### Results for crystals that contain magnesium: effective electron mass and formation energy

The table lists the effective electron mass and formation energy of 8 crystals that contain magnesium, calculated with r2SCAN in VASP 6.6.1.

| crystal | electron mass (mₑ) | formation energy (eV/atom) |
|---|---|---|
| Mg2NF (P-3m1) | 0.25 | −1.78 |
| MgAg2C2O6 (R-3) | 0.59 | −1.48 |
| Mg5Zn2S7 (Immm) | 0.48 | −1.39 |
| NaMgAlSe3 (C2/c) | 0.21 | −1.07 |
| Mg2Zn3TeS4 (R3m) | 0.21 | −1.05 |
| MgZnCdTeSe2 (Cmc2_1) | 0.15 | −0.93 |
| Mg2ZnCd3Te2Se4 (Cm) | 0.14 | −0.92 |
| Mg3Cd3As4 (P-43m) | 0.06 | −0.32 |

Where the effective electron mass is larger, the formation energy is usually lower. Compare MgAg2C2O6 and Mg2NF: the effective electron mass is 0.59 mₑ for MgAg2C2O6 and 0.25 mₑ for Mg2NF, yet the formation energy of MgAg2C2O6, −1.48 eV/atom, is higher than that of Mg2NF, −1.78 eV/atom. For the 3 crystals that contain cadmium, the mean effective electron mass comes to 0.12 mₑ. The remaining crystals average 0.35 mₑ.